The following values of the gap between filled and empty levels, maximum atomic spin moment and change in volume per atom refer to 10 bismuth-doped crystals that contain tellurium and were obtained from r2SCAN calculations performed with the unnamed plane-wave code.

```
crystal        crystal structure                      defect  gap between filled and empty levels (eV)  max. spin moment of an atom (μB)  change in volume (%)
ZnTe                    wurtzite  Bi-doped, cell of 36 atoms                                     0.000                               0.3                   3.0
In2CuAgTe2Se2                 C2  Bi-doped, cell of 32 atoms                                     0.000                               0.2                   0.4
AgInTe2                    I-42d  Bi-doped, cell of 32 atoms                                     0.131                               0.3                   0.3
ZnAg2SiTe4                   I-4  Bi-doped, cell of 40 atoms                                     0.149                               0.1                   2.4
AlAgTe2                    I-42d  Bi-doped, cell of 32 atoms                                     0.324                               0.3                   0.6
MgTe                         R3m  Bi-doped, cell of 42 atoms                                     0.474                               0.3                   0.6
Mg2Cd2Te3Se                   C2  Bi-doped, cell of 32 atoms                                     0.536                               0.3                   1.5
MgZn2Te3                    Imm2  Bi-doped, cell of 30 atoms                                     0.848                               0.3                   3.3
Ga2TeSe2                  I4_1md  Bi-doped, cell of 30 atoms                                     0.870                               0.4                   0.1
Ga2TeS2                   I4_1md  Bi-doped, cell of 40 atoms                                     1.183                               0.4                   0.1
```

For most pairs of crystals in the table, the one with the larger maximum atomic spin moment also has the larger gap between filled and empty levels. One departure from this pattern concerns Bi-doped ZnTe and Bi-doped ZnAg2SiTe4. The maximum atomic spin moment of Bi-doped ZnTe is larger (0.3 μB against 0.1 μB), while its gap between filled and empty levels is smaller (0.000 eV against 0.149 eV). Averaged over the 4 crystals that contain silver, the gap between filled and empty levels is 0.151 eV. For the others it is 0.652 eV.